## Germanium interstitials in crystals that contain carbon compared by defect formation energy and maximum shift of a host atom

Calculations with PET-OMat-S, run in UPET, provide the defect formation energy and maximum shift of a host atom of the 10 germanium interstitials in crystals that contain carbon in the table below.

| crystal | crystal structure | defect | defect formation energy (eV) | max. shift of a host atom (Å) |
|---|---|---|---|---|
| GeC | P-6m2 | Ge interstitial, cell of 37 atoms | 6.67 | 2.11 |
| Si5Ge2C3 | Cm | Ge interstitial, cell of 31 atoms | 5.03 | 0.93 |
| SnGeSiC | R3m | Ge interstitial, cell of 29 atoms | 3.81 | 1.12 |
| Si4GeC3 | P-43m | Ge interstitial, cell of 33 atoms | 3.40 | 1.70 |
| Si3Ge2C | Cm | Ge interstitial, cell of 37 atoms | 2.58 | 0.98 |
| Ge3C | P3m1 | Ge interstitial, cell of 33 atoms | 2.45 | 1.65 |
| Si3Ge7C4 | R3m | Ge interstitial, cell of 43 atoms | 1.86 | 2.12 |
| Si2GeC | Pmm2 | Ge interstitial, cell of 33 atoms | 1.35 | 3.00 |
| Ge2Sn3C | P3m1 | Ge interstitial, cell of 25 atoms | 1.08 | 0.81 |
| Si5Ge5SnC | Pm | Ge interstitial, cell of 25 atoms | 0.87 | 0.79 |

The data give no clear link between the maximum shift of a host atom and the defect formation energy. The 3 crystals that contain tin have a mean maximum shift of a host atom of 0.91 Å, the others a mean of 1.78 Å. Of all entries, the Ge interstitial in Si2GeC has the largest maximum shift of a host atom, at 3.00 Å, and the Ge interstitial in Si5Ge5SnC the smallest maximum shift of a host atom, at 0.79 Å. All defects here carry no charge, and their energies assume that atoms are exchanged with the pure elements.